Crystals of space group P-6m2: densities of states near the Fermi level

For 6 crystals of space group P-6m2 we ran SCAN calculations in VASP 6.6.1. The table shows the resulting densities of states near the Fermi level. Structure relaxation was done beforehand, using r2SCAN+rVV10. The mean atomic mass in the table is not a calculated result. It follows directly from the formula.

| crystal | mean atomic mass (u) | DOS within 0.2 eV of the Fermi level (states/eV per atom) |
|---|---|---|
| ScBN2 | 21 | 0.43 |
| Al2IN | 49 | 0.15 |
| Ga2IN | 70 | 0.15 |
| NbWSe4 | 99 | 0.44 |
| CdPbSe2 | 119 | 0.31 |
| CdPbTe2 | 144 | 0.25 |

Sorting by mean atomic mass does not bring any clear order into density of states near the Fermi level for this set.